For 11 crystals of space group Amm2 that contain phosphorus I computed formation energy and mean nearest-neighbour distance at the PET-OMat-S level in UPET 0.3.1. The table gives the values.

```
crystal      formation energy (eV/atom)  mean nearest-neighbour distance (Å)
Li6SbPTe8                        −0.470                               2.7467
TaNb5P6                          −0.979                               2.5496
Rb6SbPTe8                        −0.641                               3.0055
B4Sb3P                            0.288                               2.1249
Ti3Mn3InP                        −0.259                               2.5173
Ta2Au2P3Cl3                      −0.456                               2.4804
K6SbPTe8                         −0.644                               2.9562
B4AsP2N                          −0.118                               1.8011
Ga4AsP3                          −0.392                               2.3951
Ga4SbAsP2                        −0.277                               2.4501
Na6SbPTe8                        −0.519                               2.8691
```

The mean nearest-neighbour distance and the formation energy tend to move in opposite directions: a larger mean nearest-neighbour distance usually comes with a lower formation energy. Rb6SbPTe8 and TaNb5P6 are an exception. Rb6SbPTe8 has the larger mean nearest-neighbour distance (3.0055 Å against 2.5496 Å). Yet its formation energy is higher, at −0.641 eV/atom against −0.979 eV/atom. I record a further deviation for Ti3Mn3InP relative to Ga4AsP3: the mean nearest-neighbour distance of Ti3Mn3InP (2.5173 Å) is larger than that of Ga4AsP3 (2.3951 Å), whereas the formation energy of Ti3Mn3InP (−0.259 eV/atom) is higher than that of Ga4AsP3 (−0.392 eV/atom). I find the highest formation energy for B4Sb3P (0.288 eV/atom) and the lowest for TaNb5P6 (−0.979 eV/atom). For the series Li6SbPTe8 −0.470 eV/atom, Na6SbPTe8 −0.519 eV/atom, K6SbPTe8 −0.644 eV/atom, Rb6SbPTe8 −0.641 eV/atom, in which one element moves down its group, I find that the formation energy goes up at some steps and down at others.